# Band gaps of crystals of space group Imm2 that contain selenium

The table lists band gaps for 10 crystals of space group Imm2 that contain selenium, calculated with HSE06@PBE in GPAW. Structures were relaxed beforehand with PBEsol. The mean atomic mass column comes from the chemical formula, not from the calculations.

| crystal | mean atomic mass (u) | band gap (eV) |
|---|---|---|
| Zn3Te2Se | 88 | 2.0 |
| Zn2HgSeS2 | 79 | 1.6 |
| MgZn2Te2Se | 82 | 2.1 |
| Mg6Zn2Te7Se | 78 | 1.1 |
| ZnCd2SeS2 | 72 | 2.1 |
| Zn2CdSeS2 | 64 | 2.3 |
| Mg2HgTe2Se | 97 | 1.8 |
| Mg3TeSeS | 52 | 2.7 |
| Zn3SeS2 | 57 | 2.9 |
| Zn5TeSe2S2 | 68 | 1.9 |

In most pairs of crystals, the one with the higher mean atomic mass has the smaller band gap. The tendency does not hold for Zn3Te2Se and Mg6Zn2Te7Se. Despite a higher mean atomic mass (88 u against 78 u), Zn3Te2Se has a larger band gap, 2.0 eV against 1.1 eV. At the top of the band gap range is Zn3SeS2 with 2.9 eV. At the bottom is Mg6Zn2Te7Se with 1.1 eV.